# Calculated volume per atom and band gap of crystals that contain lithium

Each row holds one of 14 crystals that contain lithium, together with its volume per atom and band gap. The values come from r2SCAN calculations run in the unnamed code.

```
crystal	structure	volume per atom (Å³)	band gap (eV)
Li4Br3Cl	Pm-3m	19.66	6.15
LiBr	rock salt	20.58	5.87
Li2GeO3	Cmc2_1	10.56	4.48
NaLi2Sc3N3Cl3	Cm	14.95	3.88
Li3PS4	I-42m	19.54	3.27
Li2HN	R3m	8.21	3.23
Na2LiBi3S6	C2/m	23.15	1.80
Li5AgTe3	P-62m	25.69	0.61
LiSbS2	P2_1/m	21.98	0.49
LiAlGe	P4/nmm	18.24	0.00
LiTiPt2	Heusler	14.31	0.00
Li4Mg3Hg	Im-3m	18.98	0.00
LiSc	P4/mmm	22.29	0.00
Li2AgBi	F-43m	19.58	0.00
```

At the top end of the volume per atom range stands Li5AgTe3 with 25.69 Å³. The bottom end is Li2HN with 8.21 Å³. Sorting the entries by band gap does not put them in any recognisable order of volume per atom. Similar band gap (3.27 eV for Li3PS4, 3.23 eV for Li2HN) goes here with a clearly different volume per atom (19.54 Å³ and 8.21 Å³).